### Lattice parameter a and bulk modulus for a set of crystals of the CdI2 type

Calculations with rVV10 in VASP gave the lattice parameter a and bulk modulus of 6 crystals of the CdI2 type, which are collected in this table. The mean atomic mass was taken from the formula and was not calculated.

```
crystal  mean atomic mass (u)  a (Å)  bulk modulus (GPa)
PtSe2                  117.67  3.835                  54
MoSe2                   84.63  3.355                  48
SnSe2                   92.22  3.942                  35
ZrTe2                  115.47  4.023                  30
CdI2                   122.07  4.324                  21
SnCl2                   63.20  4.287                  20
```

The calculated lattice parameter a was largest for CdI2 (4.324 Å) and smallest for MoSe2 (3.355 Å). Crystals with a larger lattice parameter a mostly had a lower bulk modulus. PtSe2 and MoSe2 went against this. With a lattice parameter a of 3.835 Å, PtSe2 exceeded MoSe2, at 3.355 Å, yet the bulk modulus of PtSe2 was 54 GPa and thus higher than the 48 GPa of MoSe2. Averaged over the 3 crystals that contain selenium, the lattice parameter a was 3.711 Å. For the rest it was 4.211 Å.